**Table of effective hole mass and effective electron mass: crystals of space group P3m1**

The effective hole mass and effective electron mass of 11 crystals of space group P3m1 were computed with VASP, using TPSS, and are shown in the following table. One column, the mean atomic mass, comes from the formula rather than from the calculations.

\begin{tabular}{lrrr}
\hline
crystal & hole mass (mₑ) & mean atomic mass (u) & electron mass (mₑ) \\
\hline
MgPb2Se2S & 0.23 & 104.78 & 0.245 \\
HfSiC2 & 0.90 & 57.65 & 0.342 \\
Al3As2P & 0.29 & 43.63 & 0.320 \\
Pb2SeS & 0.29 & 131.36 & 0.303 \\
Cs3SbAsBr9 & 1.48 & 93.90 & 0.506 \\
YScGaN3 & 0.60 & 40.93 & 0.353 \\
InAlN2 & 0.35 & 42.45 & 0.126 \\
ZrSiC2 & 0.38 & 35.83 & 0.253 \\
Ga3InP4 & 0.27 & 55.99 & 0.159 \\
GaBPN & 0.39 & 31.38 & 0.222 \\
Cs3SbAsCl9 & 1.23 & 65.32 & 0.812 \\
\hline
\end{tabular}

There is a tendency for the effective electron mass to be larger when the effective hole mass is larger. The tendency does not hold for GaBPN and Al3As2P. With 0.39 mₑ against 0.29 mₑ, GaBPN has the larger effective hole mass, but with 0.222 mₑ against 0.320 mₑ, its effective electron mass is smaller.

The largest effective electron mass in the table belongs to Cs3SbAsCl9, at 0.812 mₑ. The smallest belongs to InAlN2, at 0.126 mₑ. The mean effective electron mass is 0.546 mₑ for the 3 crystals that contain arsenic and 0.250 mₑ for all others.